Calculated Young's modulus and elastic constant C12 of crystals of space group Fm-3m

For each of 8 crystals of space group Fm-3m, the Young's modulus and elastic constant C12 were calculated using PBE as implemented in VASP, and the results are collected in the following table.

| crystal | Young's modulus (GPa) | C12 (GPa) |
|---|---|---|
| Rb2SeBr6 | 12.7 | 6.89 |
| Rb2SiF6 | 20.8 | 12.99 |
| Cs2SiF6 | 16.4 | 12.07 |
| K2NaCrF6 | 63.5 | 21.90 |
| SrTi2PbO6 | 248.5 | 108.86 |
| BaSrTi2O6 | 265.5 | 101.35 |
| Ba2LaNbO6 | 118.2 | 65.28 |
| K2SiF6 | 24.3 | 14.11 |

As a rule, though not in every case, the elastic constant C12 is higher for crystals whose Young's modulus is higher. A comparison of BaSrTi2O6 and SrTi2PbO6 runs against this tendency. BaSrTi2O6 has the higher Young's modulus of the two (265.5 GPa against 248.5 GPa), while its elastic constant C12 (101.35 GPa) is lower than that of SrTi2PbO6 (108.86 GPa). A mean Young's modulus of 210.7 GPa is found for the 3 crystals that contain oxygen, and a mean of 27.5 GPa for all others.